Calculated maximum atomic spin moment and Fermi velocity for crystals of three elements

Each row is one of 12 crystals of three elements. The columns give the maximum atomic spin moment and Fermi velocity. These are calculated values (PBEsol, FLEUR). The crystal structures were relaxed beforehand with another method, PBE.

| crystal | max. spin moment of an atom (μB) | mean Fermi velocity (×10⁵ m/s) |
|---|---|---|
| CrMoC2 (P4/mmm) | 1.79 | 3.42 |
| MnFeNi2 (P4/mmm) | 3.29 | 3.51 |
| FeCoNi (Imm2) | 2.60 | 2.47 |
| Mn2TeSe (R3m) | 4.37 | 1.73 |
| AlCoNi2 (R3m) | 1.34 | 2.14 |
| AlFeCo2 (P4/mmm) | 2.83 | 4.96 |
| Co2RhIr (R-3m) | 1.71 | 3.40 |
| DyPtBi (half-Heusler) | 4.76 | 0.53 |
| MnCdTe2 (P4/mmm) | 4.35 | 5.72 |
| Fe2NiPt (P2/m) | 2.85 | 3.10 |
| CoIrRu (Imm2) | 0.93 | 3.79 |
| Mn2BrN (R-3m) | 2.54 | 2.56 |

The maximum atomic spin moment spans from 0.93 μB for CoIrRu to 4.76 μB for DyPtBi. Knowing the Fermi velocity of a crystal in this table does not help you guess its maximum atomic spin moment. Split the table into two groups. The 5 crystals that contain cobalt have a mean maximum atomic spin moment of 1.88 μB. The rest have a mean of 3.42 μB.